Computed in-plane Young's modulus and mean nearest-neighbour distance across single layers that contain tellurium

This table collects 8 single layers that contain tellurium. Their in-plane Young's modulus and mean nearest-neighbour distance were calculated with UPET 0.3.1 at the PET-OMAD-S level.

```
crystal   in-plane Young's modulus (N/m)  mean nearest-neighbour distance (Å)
TaTe2                                 48                                 2.78
WMoTe3S                               94                                 2.57
WMoTe4                                88                                 2.72
Ta2SiTe2                              92                                 2.63
WTeS                                 117                                 2.52
HfTe2                                 43                                 2.87
SnTe2                                 30                                 2.93
GaTe                                  55                                 2.55
```

Among the crystals in the table, WTeS has the highest in-plane Young's modulus at 117 N/m, and SnTe2 has the lowest at 30 N/m. The mean nearest-neighbour distance mostly runs against the in-plane Young's modulus: when the in-plane Young's modulus is higher, the mean nearest-neighbour distance is usually smaller. An example that goes the other way: the in-plane Young's modulus of Ta2SiTe2 (92 N/m) is higher than that of GaTe (55 N/m), and still Ta2SiTe2 has a larger mean nearest-neighbour distance, 2.63 Å compared with 2.55 Å. Grouping the rows helps here: the crystals that contain tungsten, 3 in all, have a mean in-plane Young's modulus of 100 N/m, and the others have a mean of 54 N/m.